### Calculated maximum shift of a host atom, outward shift of the neighbours and gap between filled and empty levels for point defects in crystals that contain sulfur

The table lists the maximum shift of a host atom, outward shift of the neighbours and gap between filled and empty levels of 7 point defects in crystals that contain sulfur, calculated with WC in SIESTA.

```
crystal,crystal structure,defect,max. shift of a host atom (Å),mean outward shift of neighbours (Å),gap between filled and empty levels (eV)
Sn3TeSeS,P3m1,"Sn vacancy (next to 3 S and 3 Se), cell of 23 atoms",0.234,0.12,0.0
GeS,R3m,"Ge vacancy, cell of 31 atoms",0.081,0.02,0.0
BiSb3Te3S3,–,"S-on-Te antisite (site 1 of 3), sheet, cell of 20 atoms",0.063,-0.04,0.7
Cd6Te3Se2S,P3m1,"Se-on-Te antisite (site 3 of 3), cell of 36 atoms",0.140,-0.14,0.1
Zn2SeS,Cm,"S vacancy (site 1 of 3), cell of 35 atoms",0.661,-0.20,2.0
MgCd2S3,P3m1,"S vacancy (next to 4 Cd), cell of 23 atoms",0.729,-0.40,1.5
CdHgS2,P3m1,"S vacancy (site 5 of 6), cell of 35 atoms",1.092,-0.45,0.6
```

Of the crystals listed, the S vacancy in CdHgS2 has the largest maximum shift of a host atom, at 1.092 Å, and the S-on-Te antisite in BiSb3Te3S3 the smallest, at 0.063 Å. The maximum shift of a host atom mostly falls as the outward shift of the neighbours rises across the table. The Sn vacancy in Sn3TeSeS has a larger outward shift of the neighbours than the S-on-Te antisite in BiSb3Te3S3 (0.12 Å against -0.04 Å). Its maximum shift of a host atom, at 0.234 Å, is nevertheless larger than the 0.063 Å of the S-on-Te antisite in BiSb3Te3S3. Crystals that contain tellurium, 3 in number, average 0.146 Å in maximum shift of a host atom. The remaining ones average 0.641 Å.